The following table contains change in volume per atom and distance to the site's neighbours for 7 point defects in crystals that contain silicon. The values were calculated with UPET at the PET-OMat-S level.

```
crystal      crystal structure                      defect  change in volume (%)  mean distance to neighbours (Å)
CoNiSi4                   R-3m  Ru-doped, cell of 24 atoms                   3.1                            2.404
Pd3PtSi2Ge2                 Pm                    12.5% Sn                   1.4                            2.761
Li2SiO3                 Cmc2_1  Ge-doped, cell of 36 atoms                   1.5                            1.780
SiO2                        C2   N-doped, cell of 36 atoms                   0.7                            1.646
NiPt3Si4                    Pm                      25% As                   4.2                            2.671
SiN2                      Pa-3  As-doped, cell of 24 atoms                   9.0                            1.786
Si5GeN8                    I-4                     6.25% S                   4.1                            2.133
```

For these crystals, the change in volume per atom cannot be judged from the distance to the site's neighbours, as no clear trend is seen. The distance to the site's neighbours of Ge-doped Li2SiO3 (1.780 Å) is nearly the same as that of As-doped SiN2 (1.786 Å), but the change in volume per atom differs clearly: 1.5 % against 9.0 %. Of all entries, the distance to the site's neighbours is largest for Pd3PtSi2Ge2 with 12.5% Sn (2.761 Å) and smallest for N-doped SiO2 (1.646 Å).